**Table of maximum shift of a host atom and maximum gap near the Fermi level for point defects in crystals that contain bismuth**

The table holds maximum shift of a host atom and maximum gap near the Fermi level for 12 point defects in crystals that contain bismuth. The values come from PBE calculations run in the unnamed code.

```
crystal       crystal structure                                             defect  max. shift of a host atom (Å)  max. gap near the Fermi level (eV)
Bi3SbTe6                      –  Te vacancy (site 3 of 6), sheet, cell of 19 atoms                          0.479                                0.21
FeBiSO2                    P4mm                Fe-on-Bi antisite, cell of 30 atoms                          0.152                                0.25
AlFe2BiO6                    R3                  Li interstitial, cell of 41 atoms                          0.336                                0.30
BiFeO3                      R3c                        O vacancy, cell of 29 atoms                          0.258                                0.32
CsBi                     P2_1/c                  Cs interstitial, cell of 33 atoms                          1.363                                0.33
Bi2Sb2Te5Se                  Cm         Te vacancy (site 3 of 5), cell of 29 atoms                          0.384                                0.37
AgBiP2Se6                     –   P vacancy (site 1 of 2), sheet, cell of 29 atoms                          1.033                                0.62
Na2AgBi3S6                 C2/m                Ag-on-Na antisite, cell of 24 atoms                          0.094                                0.79
Al5BiSb4                  I-4m2                  Al interstitial, cell of 51 atoms                          0.075                                0.79
Al4Bi2O9                   Pbam          O vacancy (site 3 of 4), cell of 29 atoms                          0.421                                1.53
GaBiO3                      R3c                        O vacancy, cell of 29 atoms                          0.609                                1.77
Ba2BiSbCl2O4               Amm2        Cl vacancy (21-fold site), cell of 29 atoms                          0.051                                2.35
```

Of all entries, the Cs interstitial in CsBi has the largest maximum shift of a host atom, at 1.363 Å, and the Cl vacancy in Ba2BiSbCl2O4 the smallest, at 0.051 Å. Sorting by maximum gap near the Fermi level gives no recognisable order in maximum shift of a host atom.